Calculated values of the density of states near the Fermi level, change in volume per atom and distance to the site's neighbours are reported here for 10 point defects in crystals that contain carbon. All calculations used PBE as implemented in CP2K.

\begin{tabular}{lrrrrr}
\hline
crystal & crystal structure & defect & DOS within 0.4 eV of the Fermi level (states/eV per atom) & change in volume (\%) & mean distance to neighbours (Å) \\
\hline
Si2GeC & Pmn2\_1 & 25\% P & 0.107 & 8.46 & 2.3118 \\
VMoC & Cm & 25\% Nb, +1\% biaxial strain in the (11-20) plane & 0.497 & 1.69 & 2.1334 \\
Ti6AlGaC2 & P4/mmm & 16.7\% Mg & 0.703 & 1.68 & 2.1237 \\
Si3C & C2/m & 25\% B & 0.112 & 0.46 & 1.6830 \\
TiVRuC & P-3m1 & 25\% Ir & 0.720 & 0.08 & 2.8216 \\
Nb2C & CdI2 type & 11.1\% N & 0.459 & -0.28 & 2.1923 \\
HfC & I4/mmm & 25\% N, +1\% biaxial strain in the (001) plane & 0.170 & -0.76 & 2.3198 \\
SnC & Pnnm & 6.25\% As & 0.165 & -0.82 & 2.2036 \\
Nb4InC3 & P6\_3/mmc & 25\% Zn & 0.294 & -1.17 & 3.0303 \\
Zr2Hf3C5 & R-3m & 20\% N & 0.162 & -1.27 & 2.3521 \\
\hline
\end{tabular}

The density of states near the Fermi level and the change in volume per atom of these crystals do not appear to be related in any systematic way. In terms of density of states near the Fermi level, TiVRuC with 25% Ir (0.720 states/eV per atom) and Si2GeC with 25% P (0.107 states/eV per atom) mark the two ends of the range.